**Computed distance to the site's neighbours and maximum gap near the Fermi level for a set of point defects in crystals that contain selenium**

For 11 point defects in crystals that contain selenium, we report the distance to the site's neighbours and maximum gap near the Fermi level as obtained from calculations with PBE+D3(BJ), run in VASP.

| crystal | crystal structure | defect | mean distance to neighbours (Å) | max. gap near the Fermi level (eV) |
|---|---|---|---|---|
| Se2S7 | P1 | 25% As | 2.28 | 0.73 |
| Al2SeS | P-6m2 | P-doped, cell of 32 atoms | 2.32 | 0.92 |
| GaInSe2 | P-6m2 | Al-doped, cell of 32 atoms | 2.47 | 0.48 |
| Al4Se3S | R3m | Ga-doped, cell of 32 atoms | 2.49 | 1.14 |
| MoSeS | P-6m2 | As-doped, cell of 24 atoms | 2.54 | 0.49 |
| Mo2TeSe3 | P3m1 | Ta-doped, cell of 24 atoms | 2.57 | 0.41 |
| WMoSe4 | P-6m2 | 25% Cl, +0.75% biaxial strain in the (0001) plane | 2.60 | 0.43 |
| Mo2TeSeS2 | P3m1 | Bi-doped, cell of 24 atoms | 2.85 | 0.29 |
| BiSbTeSe2 | R3m | 25% As | 3.03 | 0.26 |
| InBi3Se3S3 | Cm | Cl-doped, cell of 30 atoms | 3.14 | 0.34 |
| Bi5SbTe5Se4 | P3m1 | 8.33% I | 3.20 | 0.29 |

In general, the maximum gap near the Fermi level runs against the distance to the site's neighbours: where the distance to the site's neighbours is larger, the maximum gap near the Fermi level is usually smaller. Set against Se2S7 with 25% As, Ga-doped Al4Se3S breaks the pattern: with 2.49 Å its distance to the site's neighbours is larger than the 2.28 Å of Se2S7 with 25% As, but with 1.14 eV its maximum gap near the Fermi level is larger than the 0.73 eV of Se2S7 with 25% As. Averaged over the 3 crystals that contain bismuth, the distance to the site's neighbours is 3.12 Å. For the remaining crystals the mean is 2.52 Å. Of all entries, Bi5SbTe5Se4 with 8.33% I has the largest distance to the site's neighbours, at 3.20 Å, while Se2S7 with 25% As has the smallest distance to the site's neighbours, at 2.28 Å.